Ionisation energy, band gap, mean nearest-neighbour distance and surface energy in a set of films with (11-20) faces

For 10 films with (11-20) faces, the table lists the ionisation energy, band gap, mean nearest-neighbour distance and surface energy as computed with PBEsol. I ran all calculations in Quantum ESPRESSO.

```
crystal          crystal structure    film  ionisation energy (eV)  band gap (eV)  mean nearest-neighbour distance (Å)  surface energy (J/m²)
ScGaN2(11-20)                  R3m   5.0 Å                    4.31          1.194                                1.927                   1.60
SrAs2O6(11-20)               P-31m   7.4 Å                    7.18          2.528                                1.867                   0.96
GaInP2(11-20)                 P3m1   6.0 Å                    5.54          1.037                                2.380                   0.69
AlGa4As5(11-20)                R3m   4.0 Å                    5.32          1.579                                2.396                   0.58
GaBP2(11-20)                  P3m1   3.5 Å                    5.60          1.212                                1.972                   0.56
LaAgF4(11-20)                 R-3m   6.2 Å                    5.55          2.701                                2.323                   0.47
SrClF(11-20)              P6_3/mmc   4.1 Å                    7.60          5.645                                2.505                   0.43
Na5BrCl4(11-20)               R-3m   6.0 Å                    5.87          3.813                                2.772                   0.35
ZnTe(11-20)               wurtzite  10.7 Å                    5.27          1.963                                2.591                   0.30
Pb2SeS(11-20)                 P3m1   4.2 Å                    4.80          1.281                                2.739                   0.27
```

At the upper end of the ionisation energy values lies SrClF(11-20) with 7.60 eV. At the lower end lies ScGaN2(11-20) with 4.31 eV. In general, the band gap is larger where the ionisation energy is higher, although the trend is not strict. Compare GaInP2(11-20) and Pb2SeS(11-20). The ionisation energy of GaInP2(11-20) is higher (5.54 eV against 4.80 eV), but its band gap is smaller (1.037 eV against 1.281 eV), contrary to the tendency. GaBP2(11-20) and ZnTe(11-20) form a further counterexample. Here GaBP2(11-20) has the higher ionisation energy, 5.60 eV compared with 5.27 eV for ZnTe(11-20), whereas its band gap, 1.212 eV, is smaller than the 1.963 eV found for ZnTe(11-20). Among the crystals, 4 contain gallium. Their mean ionisation energy is 5.19 eV, compared with 6.04 eV for the others.